Crystals that contain boron: calculated band gap and density

The table lists band gap and density for 9 crystals that contain boron. All values were calculated with LDA in GPAW.

```
crystal           band gap (eV)  density (g/cm³)
AlIn3B2As6 (Cm)            0.00              5.5
CuSiB (P6_3/mmc)           0.00              5.0
BSbP2 (P-4m2)              0.00              4.7
Co2B (I4/mcm)              0.00              8.7
Al3BP2N2 (P-4m2)           0.19              3.0
Al2BAs3 (P3m1)             0.50              4.1
B4C (R-3m)                 1.46              2.6
BC2N (P222_1)              2.10              3.6
AlB3N4 (P-43m)             3.49              3.5
```

The density and the band gap tend to move in opposite directions. BC2N and Al3BP2N2 go against the tendency. The density is higher for BC2N, at 3.6 g/cm³ against 3.0 g/cm³. Its band gap is still larger, at 2.10 eV against 0.19 eV. Averaged over the 3 crystals that contain nitrogen, the band gap is 1.93 eV. The remaining crystals give 0.33 eV.